Calculations with PBEsol in the unnamed plane-wave code give the defect formation energy and maximum shift of a host atom for the 8 indium interstitials in the table below.

```
crystal	crystal structure	defect	defect formation energy (eV)	max. shift of a host atom (Å)
GaIn4P5	R3m	In interstitial, cell of 31 atoms	2.7	1.241
In4PN3	P-43m	In interstitial, cell of 33 atoms	2.2	2.146
ScGaIn2O6	R3	In interstitial, cell of 41 atoms	6.0	0.672
AlGa6InN8	Pm	In interstitial, cell of 33 atoms	9.1	1.383
Cs2InAgBr3Cl3	Fmm2	In interstitial, cell of 31 atoms	1.2	1.106
AlIn7N8	Cm	In interstitial, cell of 33 atoms	6.1	0.900
ScInSi2O7	C2	In interstitial, cell of 34 atoms	4.3	0.725
YSc2InO6	R3	In interstitial, cell of 41 atoms	6.2	1.303
```

If we sort the crystals by maximum shift of a host atom, their defect formation energy follows no clear pattern. Of all the crystals in the table, the In interstitial in AlGa6InN8 has the highest defect formation energy, 9.1 eV, and the In interstitial in Cs2InAgBr3Cl3 the lowest, 1.2 eV.